**Calculated density, formation energy and volume per atom of crystals that contain indium**

Listed below are the density, formation energy and volume per atom of 16 crystals that contain indium. All values were calculated at the r2SCAN level, with GPAW used throughout.

```
crystal             density (g/cm³)  formation energy (eV/atom)  volume per atom (Å³)
KIn2PC (P4mm)                 4.078                      0.3329                 25.38
InCuSe2 (P3m1)                5.663                     −0.4928                 24.65
In2AsP (R3m)                  5.164                     −0.3867                 26.97
YIn3Te4 (I422)                6.675                     −0.5325                 29.35
Ga2InAs3 (Imm2)               5.390                     −0.4271                 24.60
In3Ni2Au (Cmmm)               9.738                     −0.2320                 18.72
ZnIn2SnO6 (P-6m2)             6.693                     −1.6148                 12.65
In3AsP2 (P-3m1)               6.227                     −0.1265                 21.39
GaIn3Te4 (I422)               6.025                     −0.3167                 31.85
LiIn2Ge (F-43m)               5.875                      0.0107                 21.85
GaInN2 (P3m1)                 6.505                     −0.2805                 13.57
In2Ni3Au (P6/mmm)            10.019                     −0.0434                 16.65
AlIn5As6 (Pmm2)               5.318                     −0.4302                 27.34
InAuPd2 (P4_2/mmc)           12.905                     −0.4173                 16.88
ScInN2 (P4/mmm)               6.466                     −0.9973                 12.06
GaIn3Te2Se2 (C2)              5.660                     −0.4690                 30.34
```

The formation energy ranges from −1.6148 eV/atom for ZnIn2SnO6 to 0.3329 eV/atom for KIn2PC. From the values obtained, no clear connection between the formation energy and the density is found.